Calculated volume per atom and density across crystals with the fluorite structure

Here are 13 crystals with the fluorite structure with their volume per atom and density. None of these numbers were measured. They come from TPSS calculations run in VASP. The mean atomic mass is simply worked out from the chemical formula, not from the calculations.

| crystal | volume per atom (Å³) | mean atomic mass (u) | density (g/cm³) |
|---|---|---|---|
| HfO2 | 10.8 | 70 | 10.8 |
| TiH2 | 7.1 | 17 | 3.9 |
| CoSi2 | 12.5 | 38 | 5.1 |
| NiPt2 | 15.6 | 150 | 15.9 |
| SnO2 | 11.0 | 50 | 7.6 |
| NiCu2 | 13.2 | 62 | 7.8 |
| BaI2 | 48.2 | 130 | 4.5 |
| LaH2 | 14.9 | 47 | 5.2 |
| ZrO2 | 11.1 | 41 | 6.2 |
| NiSi2 | 13.1 | 38 | 4.9 |
| PtSi2 | 16.1 | 84 | 8.6 |
| PtGe2 | 18.5 | 113 | 10.2 |
| BaCl2 | 33.1 | 69 | 3.5 |

The volume per atom ranges from 7.1 Å³ for TiH2 up to 48.2 Å³ for BaI2. The volume per atom and the mean atomic mass tend to rise together. Where the volume per atom is larger, the mean atomic mass is usually higher too. LaH2 and HfO2 go against the trend. The volume per atom is 14.9 Å³ for LaH2 and 10.8 Å³ for HfO2. But the mean atomic mass is 47 u for LaH2 and 70 u for HfO2, so it is lower for LaH2. NiSi2 breaks the pattern too when set beside SnO2. It has the larger volume per atom of the two, 13.1 Å³ against 11.0 Å³. Its mean atomic mass of 38 u is still lower than the 50 u found for SnO2.